Table 1 gives calculated values of Fermi velocity and volume per atom for 13 crystals that contain rhodium. The calculations used PBE and were run in VASP 6.6.1. The mean atomic mass is not a calculated result. It follows directly from the chemical formula.

| crystal | mean Fermi velocity (×10⁵ m/s) | volume per atom (Å³) | mean atomic mass (u) |
|---|---|---|---|
| Al2RhRu (Heusler) | 7.96 | 13.47 | 64.49 |
| Cu3Rh (R-3m) | 4.12 | 12.68 | 73.39 |
| CoRh (R-3m) | 3.50 | 12.80 | 80.92 |
| CrRh3 (Cu3Au type) | 4.59 | 13.62 | 90.18 |
| LiNiRhBi (F-43m) | 3.49 | 15.54 | 94.38 |
| NbRh (P4/mmm) | 5.95 | 15.84 | 97.91 |
| LiPdRhBi (F-43m) | 3.81 | 16.80 | 106.31 |
| RhSn (NiAs type) | 7.94 | 19.56 | 110.81 |
| NiRhBiAs (P3m1) | 5.04 | 18.21 | 111.38 |
| HfRhSb (half-Heusler) | 1.91 | 21.76 | 134.39 |
| RhIr (P4/mmm) | 5.83 | 14.25 | 147.56 |
| PtRh (R-3m) | 4.06 | 14.84 | 149.00 |
| PtRhIr2 (P4mm) | 4.66 | 14.66 | 170.61 |

Knowing the Fermi velocity of a crystal in this table says little about its volume per atom. Across the table, the Fermi velocity is highest for Al2RhRu and lowest for HfRhSb. The two values are 7.96 ×10⁵ m/s and 1.91 ×10⁵ m/s.